# Table of mean nearest-neighbour distances for crystals that contain germanium

This page collects the calculated mean nearest-neighbour distances of 11 crystals that contain germanium, obtained with rev-vdW-DF2 in VASP 6.6.1. Mean atomic masses come from the formulas, not from the calculations. Calculations of this kind do not show whether all of these crystals can be made, and some exist only on paper.

| crystal | structure | mean atomic mass (u) | mean nearest-neighbour distance (Å) |
|---|---|---|---|
| GePb2C2 | R3m | 102 | 2.226 |
| GePbI2F2 | R-3m | 95 | 2.800 |
| GeS | Pnma | 52 | 2.461 |
| GeSn3C6 | R3m | 50 | 1.883 |
| GeSnSb4Te8 | P2/m | 121 | 3.032 |
| Ge2Sn2TeSe2S | Pm | 88 | 2.639 |
| SiGe8C7 | P3m1 | 43 | 1.906 |
| ScGaGe2Te5 | P3m1 | 100 | 2.849 |
| ZnGeO2 | C2/m | 43 | 2.045 |
| GeSnO2 | P4/nmm | 56 | 2.165 |
| CdGe2SnO4 | P4mm | 55 | 2.104 |

A higher mean atomic mass tends to go with a larger mean nearest-neighbour distance. One exception is GePb2C2 compared with GePbI2F2: a higher mean atomic mass (102 u against 95 u), but a smaller mean nearest-neighbour distance (2.226 Å against 2.800 Å). GeSnSb4Te8 has the largest mean nearest-neighbour distance in the table, 3.032 Å, and GeSn3C6 the smallest mean nearest-neighbour distance, 1.883 Å.